Calculated longitudinal speed of sound, Young's modulus, transverse speed of sound and Poisson's ratio for crystals that contain sulfur

In this section we look at 12 crystals that contain sulfur, whose longitudinal speed of sound, Young's modulus, transverse speed of sound and Poisson's ratio were calculated with MACE-MPA-0 in MACE and are given in the table below.

```
crystal      structure  longitudinal speed of sound (km/s)  Young's modulus (GPa)  transverse speed of sound (km/s)  Poisson's ratio
ZnBeS2           P-4m2                               6.444                  111.2                             3.619             0.27
LaTiSO2         P4/mmm                               6.338                  142.5                             3.107             0.34
Li2GaInS4          I-4                               4.774                   55.6                             2.659             0.28
Cd4SO3           Pm-3m                               4.867                  109.8                             2.388             0.34
HfTiSn2S8         C2/m                               4.248                   61.9                             2.365             0.28
Mg2Cd4Se3S3      P-3m1                               4.309                   73.1                             2.271             0.31
Zn3HgSeS3         P3m1                               4.193                   65.0                             2.160             0.32
CsErS4          P4/nbm                               3.878                   52.6                             2.101             0.29
Sn4TeSe2S5          Cm                               3.577                   52.4                             2.086             0.24
Y2Se2S           P-6m2                               4.114                   41.9                             1.963             0.35
Pb6Te2Se3S        P3m1                               3.008                   54.8                             1.656             0.28
Pb2SeS            P3m1                               2.613                   39.1                             1.435             0.28
```

The Young's modulus ranges from 39.1 GPa for Pb2SeS up to 142.5 GPa for LaTiSO2. On the whole, crystals with a higher longitudinal speed of sound also tend to have a higher Young's modulus, although the trend is not without exceptions.

Y2Se2S is one case that doesn't fit. Its longitudinal speed of sound of 4.114 km/s is higher than the 3.008 km/s of Pb6Te2Se3S. Its Young's modulus of 41.9 GPa is lower than the 54.8 GPa of Pb6Te2Se3S. A similar longitudinal speed of sound does not guarantee a similar Young's modulus. For Li2GaInS4 and Cd4SO3 the longitudinal speed of sound is 4.774 km/s and 4.867 km/s, but the Young's modulus is 55.6 GPa and 109.8 GPa. For the 6 crystals that contain selenium, the mean Young's modulus is 54.4 GPa, and for all the others it is 88.9 GPa.